### Electron affinity, ionisation energy and band gap of films with (010) faces

Listed: electron affinity, ionisation energy and band gap of 11 films with (010) faces, computed with rSCAN in VASP 6.6.1. Relaxation of the structures was done earlier, with PBEsol, a different method.

```
crystal           crystal structure    film  electron affinity (eV)  ionisation energy (eV)  band gap (eV)
Bi2O3(010)                   P2_1/c   8.1 Å                    2.57                    5.32           2.75
CsInTe3(010)                 P2_1/c  19.9 Å                    3.11                    4.50           1.38
ZnCd3Se4(010)                    Cm   4.2 Å                    3.59                    6.22           2.63
Ge4SnTe3Se2(010)                 Cm   4.1 Å                    3.99                    4.77           0.78
AlIn2SbAs2(010)                Imm2   8.6 Å                    4.02                    4.95           0.93
BiSbSe3(010)                     Cc   7.5 Å                    4.11                    5.36           1.25
HgPb3Te3Se(010)                Amm2  18.2 Å                    4.17                    4.79           0.62
Ga2AsP(010)                      Cm   5.9 Å                    4.59                    5.75           1.16
Si2GeN4(010)                 P2_1/m   7.4 Å                    4.86                    6.15           1.29
TaVO5(010)                   P2_1/m   5.6 Å                    4.94                    7.29           2.35
CaHgF4(010)                    Cmmm  11.1 Å                    5.13                    7.48           2.36
```

A tendency is seen: as the electron affinity rises, the ionisation energy mostly rises with it. Compare HgPb3Te3Se(010) (electron affinity 4.17 eV, ionisation energy 4.79 eV) with ZnCd3Se4(010) (electron affinity 3.59 eV, ionisation energy 6.22 eV). HgPb3Te3Se(010) has the larger electron affinity, yet the lower ionisation energy.